The table below lists the c-axis Drude plasma energy, basal-plane product of resistivity and mean free path and mean nearest-neighbour distance of 10 crystals that contain molybdenum, all calculated with PBEsol in the unnamed code.

```
crystal,structure,c-axis Drude plasma energy (eV),basal-plane product of resistivity and mean free path (×10⁻¹⁶ Ω m²),mean nearest-neighbour distance (Å)
WMoSi4,P4/mmm,2.9,55.54,2.5896
Nb2MoCN2,P3m1,1.6,22.52,2.1561
MoSiC2,R3m,2.3,14.95,1.9237
ZrMoN,P3m1,4.7,14.58,2.1469
TiMoSi,P3m1,3.9,12.85,2.5326
TiAl2Mo,I4/mmm,6.0,12.28,2.7180
WMo,P4/nmm,7.5,7.49,2.7184
TaNbMoC3,I4mm,3.7,6.71,2.1790
Ta2Mo,I4/mmm,5.8,5.60,2.7540
Ru3Mo,P-6m2,6.5,5.17,2.6543
```

A higher c-axis Drude plasma energy is usually found in the crystals with a larger mean nearest-neighbour distance, although not in every case. An example that breaks the trend is WMoSi4, which has a larger mean nearest-neighbour distance than ZrMoN (2.5896 Å and 2.1469 Å) but a c-axis Drude plasma energy that is lower (2.9 eV and 4.7 eV). Likewise, Ta2Mo has a larger mean nearest-neighbour distance than Ru3Mo (2.7540 Å and 2.6543 Å), whereas its c-axis Drude plasma energy, 5.8 eV, is lower than the 6.5 eV of Ru3Mo. The largest mean nearest-neighbour distance belongs to Ta2Mo (2.7540 Å), the smallest mean nearest-neighbour distance to MoSiC2 (1.9237 Å). Nb2MoCN2 and ZrMoN have almost the same mean nearest-neighbour distance, 2.1561 Å and 2.1469 Å, but their c-axis Drude plasma energy differs clearly, 1.6 eV against 4.7 eV.